Calculated minimum optical phonon frequency, density and maximum zone-centre phonon frequency without LO shift of crystals of space group P4/mmm

Listed are 8 crystals of space group P4/mmm together with their minimum optical phonon frequency, density and maximum zone-centre phonon frequency without LO shift. The values were calculated in MACE 0.3.16 with MACE-MPA-0+D3(BJ). Unlike the other columns, the mean atomic mass is obtained from the formula alone and not from the calculations.

```
crystal     min. optical phonon at Γ (cm⁻¹)  mean atomic mass (u)  density (g/cm³)  max. phonon at Γ, no LO shift (cm⁻¹)
ScPb2BiO6                            -110.7                 76.43              8.7                                 653.1
BaSr2Zr3O9                            -66.4                 48.68              5.5                                 812.0
SrCaZr2O6                            -144.6                 40.61              4.7                                 819.4
Sr3HfTi2O9                           -167.7                 45.41              5.9                                 824.9
Ba2CaTi3O9                           -152.8                 40.16              5.4                                 832.3
KScZr2O6                             -315.5                 36.25              4.3                                 841.8
KScHf2O6                             -312.8                 53.70              6.7                                 872.0
KScTi2O6                             -263.6                 27.58              4.0                                 879.8
```

The highest minimum optical phonon frequency in the table belongs to BaSr2Zr3O9 (-66.4 cm⁻¹), the lowest to KScZr2O6 (-315.5 cm⁻¹). A tendency can be seen for the maximum zone-centre phonon frequency without LO shift to be lower in those crystals whose minimum optical phonon frequency is higher. One departure from this pattern concerns KScTi2O6 and KScZr2O6. The minimum optical phonon frequency of KScTi2O6 is higher (-263.6 cm⁻¹ against -315.5 cm⁻¹), while its maximum zone-centre phonon frequency without LO shift is higher (879.8 cm⁻¹ against 841.8 cm⁻¹). Averaged over the 3 crystals that contain potassium, the minimum optical phonon frequency is -297.3 cm⁻¹. For the others it is -128.4 cm⁻¹. The phonon frequencies are listed in the table. By convention, an imaginary frequency is given as a negative number, and any such frequency shows that the structure is unstable in this form. Whether each of these crystals can actually be synthesized is not shown by such calculations. Some are known only as hypothetical structures.